**Maximum zone-centre phonon frequency without LO shift, lattice parameter a and density of states near the Fermi level in a set of crystals of the CsCl type**

Listed here are 7 crystals of the CsCl type together with their maximum zone-centre phonon frequency without LO shift, lattice parameter a and density of states near the Fermi level. The values come from HISS calculations run in the unnamed code.

\begin{tabular}{lrrr}
\hline
crystal & max. phonon at Γ, no LO shift (cm⁻¹) & a (Å) & DOS within 0.2 eV of the Fermi level (states/eV per atom) \\
\hline
TaPd & 96 & 3.2059 & 1.17 \\
NiSn & 130 & 3.1381 & 0.35 \\
CuPd & 210 & 3.0011 & 0.18 \\
NiPt & 235 & 2.9366 & 0.94 \\
FeCo & 284 & 2.8692 & 0.12 \\
AlNi & 298 & 2.8550 & 0.27 \\
CoNi & 260 & 2.8394 & 0.61 \\
\hline
\end{tabular}

The lattice parameter a is largest for TaPd and smallest for CoNi, with values of 3.2059 Å and 2.8394 Å. As a rule, the lattice parameter a is smaller where the maximum zone-centre phonon frequency without LO shift is higher, though the trend is not strict. One exception is FeCo. Its maximum zone-centre phonon frequency without LO shift of 284 cm⁻¹ is higher than the 260 cm⁻¹ of CoNi, but its lattice parameter a, 2.8692 Å, is larger than that of CoNi, 2.8394 Å.